Overview of volume per atom, band gap, bulk modulus and Young's modulus for crystals that contain hafnium

You'll find 17 crystals that contain hafnium listed below together with their volume per atom, band gap, bulk modulus and Young's modulus, each calculated with vdW-DF-cx using SIESTA.

| crystal | volume per atom (Å³) | band gap (eV) | bulk modulus (GPa) | Young's modulus (GPa) |
|---|---|---|---|---|
| HfSeS (P2/m) | 22.95 | 0.378 | 39.41 | 67.00 |
| HfSiC2 (P-4m2) | 13.13 | 0.000 | 174.58 | 113.99 |
| HfWN2 (P-6m2) | 10.81 | 0.000 | 313.24 | 419.60 |
| HfNiSi (half-Heusler) | 15.86 | 0.759 | 165.39 | 233.67 |
| HfSnC2 (P-4m2) | 16.24 | 0.454 | 135.69 | 126.30 |
| HfN (rock salt) | 11.54 | 0.000 | 281.31 | 400.48 |
| HfNiGe (half-Heusler) | 16.44 | 0.629 | 142.97 | 196.94 |
| HfIr3 (Cu3Au type) | 15.24 | 0.000 | 306.16 | 416.88 |
| HfMoN2 (P-6m2) | 10.73 | 0.000 | 306.93 | 348.51 |
| HfO2 (P4_2/nmc) | 11.04 | 4.590 | 219.52 | 240.43 |
| HfTe2 (CdI2 type) | 29.82 | 0.000 | 36.47 | 61.24 |
| HfPtSi (half-Heusler) | 18.59 | 1.315 | 181.81 | 186.92 |
| HfSe2 (CdI2 type) | 24.30 | 0.304 | 37.97 | 70.21 |
| LiHfAlPd (F-43m) | 15.62 | 0.743 | 124.52 | 180.12 |
| Hf3N4 (Fd-3m) | 13.13 | 0.814 | 235.05 | 254.61 |
| BaSrHfTiO6 (F-43m) | 13.18 | 2.474 | 176.92 | 278.63 |
| HfTiO4 (I4_1md) | 11.49 | 2.348 | 223.18 | 256.31 |

Broadly, the higher the bulk modulus, the higher the Young's modulus, though the rule is not strict. HfSiC2 has a higher bulk modulus than HfNiGe (174.58 GPa against 142.97 GPa), but its Young's modulus, 113.99 GPa, is lower than that of HfNiGe, 196.94 GPa. If you take the 4 crystals that contain nitrogen, their mean Young's modulus comes to 355.80 GPa, against 186.82 GPa for the remainder. The Young's modulus is highest for HfWN2, at 419.60 GPa, and lowest for HfTe2, at 61.24 GPa.